Table of band gaps for crystals that contain copper

Below are 8 crystals that contain copper with their band gaps. The values come from MN12-SX calculations run in VASP. The crystal structures were relaxed beforehand with r2SCAN. The mean atomic mass comes from the formula alone, not from the calculations.

| crystal | mean atomic mass (u) | band gap (eV) |
|---|---|---|
| Al2Cu (I4/mcm) | 39 | 0.00 |
| Al2CoCu (Cmme) | 44 | 0.00 |
| AlGaCu2Se2S2 (C2) | 56 | 2.25 |
| YCu3Au2O6 (C2/m) | 64 | 1.56 |
| YCu3Bi2O6 (C2/m) | 66 | 2.84 |
| Al2CuIr (Cmme) | 77 | 0.00 |
| AlGaCu2Te2Se2 (C2) | 80 | 1.55 |
| CuAg (P4/mmm) | 86 | 0.00 |

Between the mean atomic mass and the band gap, this table shows no clear connection.